Computed values of substitution energy, distance to the site's neighbours and change in volume per atom for point defects in crystals that contain nitrogen

Below are 15 point defects in crystals that contain nitrogen with their substitution energy, distance to the site's neighbours and change in volume per atom. All values are calculated, with PBEsol in VASP.

```
crystal      crystal structure                                                             defect  substitution energy (eV)  mean distance to neighbours (Å)  change in volume (%)
MgSnN2                   P-6m2                                          O-doped, cell of 32 atoms                      -3.7                            2.209                 1.016
YSc2N3                    Pmmm                                         Ti-doped, cell of 24 atoms                      -0.6                            2.162                -4.134
ZrHfTiN3                  P3m1  V-doped, +3% biaxial strain in the (0001) plane, cell of 24 atoms                       1.7                            2.201                -0.626
YSc2AlN4                    Cm                                          C-doped, cell of 32 atoms                       4.2                            2.257                 0.678
ZrTiN2                    R-3m                                         Nb-doped, cell of 28 atoms                       1.2                            2.194                 0.743
HfTiCN                     R3m                                          B-doped, cell of 28 atoms                       1.0                            2.236                 0.793
AlBN2                       Pm                                          S-doped, cell of 32 atoms                       1.7                            1.956                 6.940
GaAl3N4                  Pm-3m                                         Zn-doped, cell of 32 atoms                       1.7                            2.082                 0.199
In3AsPN                   P3m1                                         Se-doped, cell of 24 atoms                      -0.6                            2.672                 1.524
V3Ga3N8                    P-6                                          C-doped, cell of 28 atoms                       3.2                            1.906                 0.530
Zr2CN                     R-3m                                         Se-doped, cell of 28 atoms                       3.5                            2.531                 4.412
Sc3Ta3Al2N2               Amm2                                         Zn-doped, cell of 30 atoms                       0.3                            2.940                -0.421
ScInN2                    R-3m                                         Pb-doped, cell of 28 atoms                       6.8                            2.393                 3.033
Mg3VN3                    Cmcm                                          C-doped, cell of 28 atoms                       3.1                            1.809                 1.497
ZrHfN2                  P4/mmm                                          V-doped, cell of 32 atoms                       2.0                            2.252                -1.172
```

Of the crystals listed, S-doped AlBN2 has the largest change in volume per atom (6.940 %) and Ti-doped YSc2N3 the smallest change in volume per atom (-4.134 %). The change in volume per atom and the substitution energy do not appear to be related in any clear way here. The defects carry no charge, and each energy assumes that atoms are exchanged with the pure elements.